This report covers 10 crystals that contain silicon. Their mean nearest-neighbour distance, formation energy and density were obtained from PET-MAD-S 1.6 calculations carried out in UPET and are given in the following table. Unlike the other columns, the mean atomic mass was not calculated but derived from the formula.

| crystal | structure | mean atomic mass (u) | mean nearest-neighbour distance (Å) | formation energy (eV/atom) | density (g/cm³) |
|---|---|---|---|---|---|
| Ba2Si3Ge | Imm2 | 71.92 | 2.6835 | -0.448 | 4.532 |
| InSi | CsCl type | 71.45 | 2.9952 | 0.585 | 5.736 |
| K2SiPbTe4 | C2/m | 102.99 | 3.0419 | -0.548 | 5.092 |
| Si4GePbN8 | R3m | 36.02 | 1.8815 | -0.379 | 6.205 |
| Si3N4 | I-43d | 20.04 | 1.7438 | -1.212 | 3.480 |
| Pd2SiSn | Pmn2_1 | 89.91 | 2.5388 | -0.485 | 8.734 |
| Si5GeN8 | Cc | 23.22 | 1.7344 | -1.121 | 3.601 |
| SrAl2GaSi | P-3m1 | 47.88 | 2.6887 | -0.284 | 3.419 |
| Si5PbN8 | Pm | 32.83 | 1.7587 | -0.769 | 4.778 |
| HfTiSiGe | Pm | 81.77 | 2.5676 | -0.735 | 8.235 |

Where the mean atomic mass is higher, the mean nearest-neighbour distance is usually larger too. The comparison of Pd2SiSn with InSi runs against this tendency. Although the mean atomic mass of Pd2SiSn is higher, at 89.91 u compared with 71.45 u, its mean nearest-neighbour distance of 2.5388 Å is smaller than the 2.9952 Å of InSi.